The maximum atomic spin moment and defect formation energy of point defects in crystals that contain chromium

Here we collect calculated values of the maximum atomic spin moment and defect formation energy for 6 point defects in crystals that contain chromium. Every value comes from LDA calculations run in VASP.

| crystal | crystal structure | defect | max. spin moment of an atom (μB) | defect formation energy (eV) |
|---|---|---|---|---|
| CrClO | – | Cl vacancy, sheet, cell of 23 atoms | 3.09 | 3.11 |
| Cr2CuSe4 | spinel | Cu vacancy, cell of 27 atoms | 2.56 | 0.57 |
| CrAuO2 | C2/m | Cr vacancy, cell of 31 atoms | 2.55 | 3.05 |
| Cr2Te3 | R-3 | Cr vacancy (7-fold site), cell of 29 atoms | 2.51 | -0.20 |
| CrPdO2 | C2/m | O vacancy, cell of 31 atoms | 2.37 | 4.54 |
| CrN | rock salt | Cr vacancy, cell of 31 atoms | 1.63 | 0.87 |

Across the table, the defect formation energy does not follow the maximum atomic spin moment in any clear way. With maximum atomic spin moments of 2.56 μB and 2.55 μB, the Cu vacancy in Cr2CuSe4 and the Cr vacancy in CrAuO2 are close in this respect, yet the defect formation energy is 0.57 eV for the one and 3.05 eV for the other. The 3 crystals that contain oxygen have a mean maximum atomic spin moment of 2.67 μB, the others a mean of 2.23 μB. Defect energies are for neutral defects, with atoms exchanged with the pure elements.